How crystals of three elements compare: band gap and effective electron mass

We calculated the band gap and effective electron mass of 6 crystals of three elements. The method was revPBE, and the program was SIESTA. The results fill the table below. Before these calculations, the structures had been relaxed with PBE+D3(BJ). The mean atomic mass is bookkeeping. It follows from the formula of each crystal.

```
crystal,structure,band gap (eV),mean atomic mass (u),electron mass (mₑ)
ScAlCl6,R3,3.695,36,2.23
ScGaCl6,R3,3.271,41,1.73
AlB5N6,Amm2,2.597,14,0.93
ScB5N6,Amm2,1.070,15,0.70
W3TeS5,Cm,0.889,93,0.51
W3MoO8,P-6m2,0.345,65,0.65
```

The band gap ranges from 0.345 eV for W3MoO8 up to 3.695 eV for ScAlCl6. As a rule, the effective electron mass goes up with the band gap. It is a tendency, not a law. Not every crystal fits. W3TeS5 has a larger band gap than W3MoO8, 0.889 eV against 0.345 eV. Yet its effective electron mass is smaller, 0.51 mₑ against 0.65 mₑ. Group the crystals by whether they contain scandium. The 3 that do have a mean band gap of 2.679 eV. The others have 1.277 eV.